## Calculated longitudinal speed of sound, Young's modulus and transverse speed of sound of crystals that contain tellurium

This table gives longitudinal speed of sound, Young's modulus and transverse speed of sound for 11 crystals that contain tellurium. They were computed in the unnamed code at the PBEsol level.

```
crystal             longitudinal speed of sound (km/s)  Young's modulus (GPa)  transverse speed of sound (km/s)
Ga2HgTe4 (I-42m)                                 2.906                  42.12                             1.585
Mg2Cd3Te5 (I-4m2)                                3.349                  35.05                             1.607
ZnCd3Te2Se2 (Cmm2)                               3.507                  44.85                             1.702
InAgTeSe (P1)                                    3.611                  64.47                             1.800
MgZn5Te5S (P3m1)                                 3.828                  52.82                             1.962
MgZn5Te6 (Pmm2)                                  3.749                  54.96                             1.978
Ge6Te2Se3S (Cm)                                  3.919                  77.47                             2.343
ThTeO (P4/nmm)                                   4.317                 155.29                             2.511
Al4GeSb2Te (I-42m)                               4.728                  73.08                             2.644
Ca2Mg4Te3S3 (C2/m)                               4.532                  66.92                             2.644
Sr3TeO6 (R-3)                                    5.385                 110.55                             2.776
```

The highest Young's modulus in the table belongs to ThTeO, at 155.29 GPa, and the lowest to Mg2Cd3Te5, at 35.05 GPa. Where the transverse speed of sound is higher, the Young's modulus is mostly higher too. Ca2Mg4Te3S3 and Ge6Te2Se3S go against this tendency. The transverse speed of sound of Ca2Mg4Te3S3 is higher (2.644 km/s against 2.343 km/s), yet its Young's modulus is lower: 66.92 GPa against 77.47 GPa.